**Computed band gap, mean nearest-neighbour distance and formation energy for crystals of space group C2/c**

Take 12 crystals of space group C2/c. Their band gap, mean nearest-neighbour distance and formation energy, as listed below, were obtained from r2SCAN calculations in VASP 6.6.1. Keep in mind that the mean atomic mass is not computed. It is fixed by the formula.

| crystal | band gap (eV) | mean atomic mass (u) | mean nearest-neighbour distance (Å) | formation energy (eV/atom) |
|---|---|---|---|---|
| Li2ZrO3 | 4.438 | 26 | 2.0757 | -3.02 |
| Sc2Ge2O7 | 5.046 | 32 | 1.8081 | -2.79 |
| Mn2CrO4 | 0.762 | 32 | 1.9492 | -2.23 |
| Ga2Ge2O7 | 3.462 | 36 | 1.7594 | -1.93 |
| ZrTi2N3 | 0.000 | 38 | 2.1382 | -1.93 |
| Mg2SeS | 2.816 | 40 | 2.6199 | -1.56 |
| MgZn2 | 0.000 | 52 | 2.7201 | -0.03 |
| Cu2PbO2 | 0.866 | 73 | 1.9353 | -0.82 |
| AlCuAg2 | 0.000 | 77 | 2.6171 | -0.03 |
| ZrTa2C3 | 0.000 | 82 | 2.2438 | -0.87 |
| Zr2HfO | 0.000 | 94 | 2.2516 | -1.54 |
| Sn3TeSe2 | 0.000 | 107 | 2.9944 | -0.35 |

- Sn3TeSe2 has the largest mean nearest-neighbour distance here, 2.9944 Å. Ga2Ge2O7 has the smallest, 1.7594 Å.
- Put the band gap next to the mean nearest-neighbour distance. Where the band gap is larger, the mean nearest-neighbour distance is mostly smaller.
- Compare Mg2SeS with ZrTi2N3. The band gap is 2.816 eV for Mg2SeS and 0.000 eV for ZrTi2N3. The mean nearest-neighbour distance is 2.6199 Å for Mg2SeS and 2.1382 Å for ZrTi2N3. So here the trend breaks, since the mean nearest-neighbour distance of Mg2SeS is larger.